Here are 9 crystals of space group I4/mmm that contain copper. For each one we give the volume per atom, maximum atomic spin moment and density, calculated with PBEsol in VASP 6.6.1.

| crystal | volume per atom (Å³) | max. spin moment of an atom (μB) | density (g/cm³) |
|---|---|---|---|
| Co2Cu2Ru | 11.49 | 1.522 | 10.000 |
| CoNi2Cu2 | 10.76 | 1.642 | 9.362 |
| Gd2CuO4 | 12.53 | 6.772 | 8.370 |
| Ti2Cu3 | 13.39 | 0.286 | 7.101 |
| Ba4CoCuHg2O8 | 17.88 | 1.560 | 6.970 |
| Gd2CuS4 | 19.66 | 6.754 | 6.109 |
| Sm2CuS4 | 20.07 | 5.258 | 5.823 |
| Ce2CuS4 | 20.07 | 0.769 | 5.578 |
| Na2CuO2 | 13.87 | 0.363 | 3.389 |

In most cases a larger volume per atom goes with a lower density. Compare Gd2CuS4 with Na2CuO2. The volume per atom is 19.66 Å³ for Gd2CuS4 and 13.87 Å³ for Na2CuO2. By the tendency, you would expect the opposite of what we find: the density of Gd2CuS4 is higher, 6.109 g/cm³ against 3.389 g/cm³. The crystal Gd2CuS4 has the larger volume per atom, yet it is the denser of the two. The reason is atomic mass. Its atoms weigh 72.3 u on average, against 28.3 u for Na2CuO2. Density is mean atomic mass over volume per atom, so the heavier atoms more than make up for the extra room. Co2Cu2Ru has the highest density in the table, at 10.000 g/cm³. Na2CuO2 has the lowest density, at 3.389 g/cm³. Among the crystals that contain cobalt, 3 in all, the mean density is 8.777 g/cm³. Among the others it is 6.062 g/cm³.